### Calculated isotopically pure lattice thermal conductivity at 300 K, volume per atom and minimum optical phonon frequency of crystals that contain selenium

For 8 crystals that contain selenium, the isotopically pure lattice thermal conductivity at 300 K, volume per atom and minimum optical phonon frequency were obtained from PBEsol calculations carried out with the unnamed plane-wave code, and the results are collected in the following table.

```
crystal             lattice thermal conductivity at 300 K, single isotopes (W/(m K))  volume per atom (Å³)  min. optical phonon at Γ (cm⁻¹)
Pb8Te4SeS3 (R-3m)                                                               1.20                  29.7                            28.79
Hg3Te2Se (Imm2)                                                                 1.24                  32.5                            21.01
MgZn3Te2Se2 (P3m1)                                                              6.51                  26.2                            32.00
Zn6Te3Se2S (P3m1)                                                               7.50                  24.6                            27.44
Cu2ZnSnSe4 (I-4)                                                                7.66                  22.6                            58.89
Zn2CdSe3 (Imm2)                                                                 7.83                  24.1                            49.45
Zn4Te3Se (P-4m2)                                                               12.37                  26.5                            47.40
Zn5Se4S (R3m)                                                                  14.62                  21.7                            37.88
```

Among the crystals in the table, Hg3Te2Se has the largest volume per atom, at 32.5 Å³, while Zn5Se4S has the smallest, at 21.7 Å³. As a rule, those crystals whose isotopically pure lattice thermal conductivity at 300 K is higher have a volume per atom that is smaller. Not every pair follows the trend. Zn4Te3Se, whose isotopically pure lattice thermal conductivity at 300 K is higher than that of Zn6Te3Se2S (12.37 W/(m K) versus 7.50 W/(m K)), has a volume per atom of 26.5 Å³, which is larger than the 24.6 Å³ found for Zn6Te3Se2S. The 5 crystals that contain tellurium have a mean volume per atom of 27.9 Å³, compared with 22.8 Å³ for the others.